### Calculated Poisson's ratio, longitudinal speed of sound, mean nearest-neighbour distance and elastic constant C12 of crystals of space group P3m1

The Poisson's ratio, longitudinal speed of sound, mean nearest-neighbour distance and elastic constant C12 of 7 crystals of space group P3m1 were calculated with LDA in CP2K and are listed below.

```
crystal    Poisson's ratio  longitudinal speed of sound (km/s)  mean nearest-neighbour distance (Å)  C12 (GPa)
GaBP2               0.2036                               7.732                                2.062         54
Al3P2N              0.2833                               8.146                                2.112         65
Ga3AsP2             0.2412                               5.751                                2.353         49
Ga3SbP2             0.2597                               5.154                                2.380         49
Al2GaSbP2           0.2577                               5.939                                2.390         47
ScAlP2              0.4018                               6.270                                2.393         57
Ga3SbAs2            0.2543                               4.604                                2.462         42
```

Longitudinal speed of sound: maximum 8.146 km/s (Al3P2N), minimum 4.604 km/s (Ga3SbAs2). In most cases, the crystal with the higher longitudinal speed of sound also has the higher elastic constant C12.

This does not hold for Al2GaSbP2 and Ga3SbP2. The longitudinal speed of sound of Al2GaSbP2, 5.939 km/s, exceeds the 5.154 km/s of Ga3SbP2, but the elastic constant C12 of Al2GaSbP2 is lower: 47 GPa against 49 GPa. For the 3 crystals that contain antimony, the longitudinal speed of sound averages 5.232 km/s. For the remaining crystals it averages 6.975 km/s.